**Calculated effective electron mass and minimum direct gap for crystals that contain aluminium**

This table reports the effective electron mass and minimum direct gap of 17 crystals that contain aluminium, calculated with r2SCAN using VASP. The geometries used here come from an earlier relaxation with LDA.

```
crystal	electron mass (mₑ)	minimum direct gap (eV)
YAlAsP (R3m)	0.523	1.8
AlGaSbAs (P3m1)	0.174	0.8
YScAl2N4 (P2/m)	0.358	1.1
AlIn3B2N6 (P31m)	0.204	1.3
Al2O3 (C2/m)	0.396	6.0
Sc2AlIn3N6 (P31m)	0.236	2.0
LaLuScAlO6 (R3)	2.987	5.3
Al6Sb2As3P (Pmm2)	0.382	1.1
Sc2AlGaO6 (P-6m2)	0.595	4.2
Al3P3N8 (P-6)	0.490	0.8
LuAl2BiO6 (P4/mmm)	0.358	3.4
LaScAlInO6 (R3)	0.473	3.7
TaMnAlCo (F-43m)	1.032	0.5
Nb3Al3N8 (P-6)	0.843	1.7
Al2Cd3SiO8 (Cm)	0.339	1.6
LaScAlBiO6 (R3)	0.480	3.4
Ta3Al3N8 (P-6)	0.838	2.2
```

- Across the table, the minimum direct gap ranges from 0.5 eV for TaMnAlCo to 6.0 eV for Al2O3.
- For these entries, knowing the minimum direct gap does not allow the effective electron mass to be judged in any clear way.
- A mean minimum direct gap of 3.9 eV is found for the 7 entries that contain oxygen, while the remaining entries give 1.3 eV.

These calculations do not establish that all of the crystals can be made, and some of them exist only on paper.